The following table collects the calculated ionisation energy, surface energy, band gap and mean nearest-neighbour distance of 10 films with (110) faces. The calculations were carried out in GPAW at the PBEsol level.

```
crystal         crystal structure    film  ionisation energy (eV)  surface energy (J/m²)  band gap (eV)  mean nearest-neighbour distance (Å)
KCl(110)                rock salt  13.3 Å                     5.8                   0.27          4.469                               3.0572
CsCl(110)               CsCl type   5.7 Å                     5.5                   0.16          4.449                               3.4284
LiI(110)                rock salt   8.5 Å                     5.8                   0.22          3.719                               2.7669
Cs2InAgF6(110)              Fm-3m   6.4 Å                     6.3                   0.29          2.503                               2.2782
GeO2(110)                   I-42d   5.4 Å                     8.0                   1.51          2.268                               1.7196
ZnTe(110)             zinc blende   8.6 Å                     5.2                   0.34          1.861                               2.5808
BaS(110)                rock salt  13.7 Å                     3.9                   0.71          1.755                               3.0575
BaTe(110)               rock salt   9.8 Å                     4.1                   0.54          1.471                               3.3570
GaCuS2(110)                 I-42d   9.4 Å                     5.4                   0.54          1.340                               2.2492
ZnO(110)              zinc blende   6.4 Å                     6.0                   1.04          1.337                               1.8993
```

Crystals with a higher surface energy tend to have a smaller band gap. A counterexample is provided by GeO2(110) and GaCuS2(110). The surface energy is 1.51 J/m² for GeO2(110) and 0.54 J/m² for GaCuS2(110), so that of GeO2(110) is higher. The band gap is 2.268 eV for GeO2(110) and 1.340 eV for GaCuS2(110), so that of GeO2(110) is larger. Of all crystals listed, KCl(110) has the largest band gap (4.469 eV) and ZnO(110) the smallest (1.337 eV).